Minimum optical phonon frequency and Young's modulus in crystals of space group Cm that contain phosphorus

This table gives minimum optical phonon frequency and Young's modulus for 9 crystals of space group Cm that contain phosphorus, all values calculated with MACE-MPA-0 in MACE 0.3.16.

\begin{tabular}{lrr}
\hline
crystal & min. optical phonon at Γ (cm⁻¹) & Young's modulus (GPa) \\
\hline
In3SbAsP & 39.2 & 53.05 \\
Ga3BiSbP & 51.1 & 64.20 \\
Ga6AsP5 & 61.9 & 90.89 \\
AlGaIn3P5 & 62.1 & 92.31 \\
Ga3SbAsP & 68.2 & 84.12 \\
Al3SbAsP & 84.2 & 89.42 \\
Al4As3P & 84.7 & 97.54 \\
TaNbP2 & 87.3 & 282.46 \\
Nb2AsP3 & 131.1 & 200.58 \\
\hline
\end{tabular}

The minimum optical phonon frequency broadly follows the Young's modulus: crystals whose Young's modulus is higher mostly have a higher minimum optical phonon frequency. The tendency does not hold for Ga6AsP5 and Ga3SbAsP: the Young's modulus of Ga6AsP5 is higher (90.89 GPa against 84.12 GPa), while its minimum optical phonon frequency is lower (61.9 cm⁻¹ against 68.2 cm⁻¹). AlGaIn3P5 and Al3SbAsP also depart from the tendency: AlGaIn3P5 has the higher Young's modulus (92.31 GPa against 89.42 GPa), yet its minimum optical phonon frequency is lower (62.1 cm⁻¹ against 84.2 cm⁻¹). In3SbAsP has the lowest minimum optical phonon frequency (39.2 cm⁻¹), and Nb2AsP3 the highest (131.1 cm⁻¹).